This entry recorded the elastic constant C44 and mean nearest-neighbour distance of 10 crystals of two elements. All values were calculated at the PET-OMAD-S level with UPET 0.3.1.

| crystal | C44 (GPa) | mean nearest-neighbour distance (Å) |
|---|---|---|
| SrSe (rock salt) | 18.98 | 3.099 |
| LiF (wurtzite) | 23.53 | 1.864 |
| AlAu3 (Cu3Au type) | 8.68 | 2.854 |
| Ge3Sn (P-4m2) | 36.06 | 2.524 |
| LaHg (CsCl type) | 22.39 | 3.323 |
| Ba2Hg (I4/mmm) | 15.10 | 3.509 |
| Al3Cu (P-3m1) | 24.61 | 2.647 |
| AuPt (R-3m) | 19.04 | 2.790 |
| W3Si (Pm-3n) | 100.37 | 2.523 |
| MgBe3 (P-6m2) | 81.71 | 2.346 |

The crystals with the higher elastic constant C44 generally had the smaller mean nearest-neighbour distance. An exception was Ge3Sn: its elastic constant C44 of 36.06 GPa was higher than the 23.53 GPa of LiF, yet its mean nearest-neighbour distance, 2.524 Å, was larger than that of LiF, 1.864 Å. Of the crystals listed, Ba2Hg had the largest mean nearest-neighbour distance, 3.509 Å, and LiF had the smallest mean nearest-neighbour distance, 1.864 Å.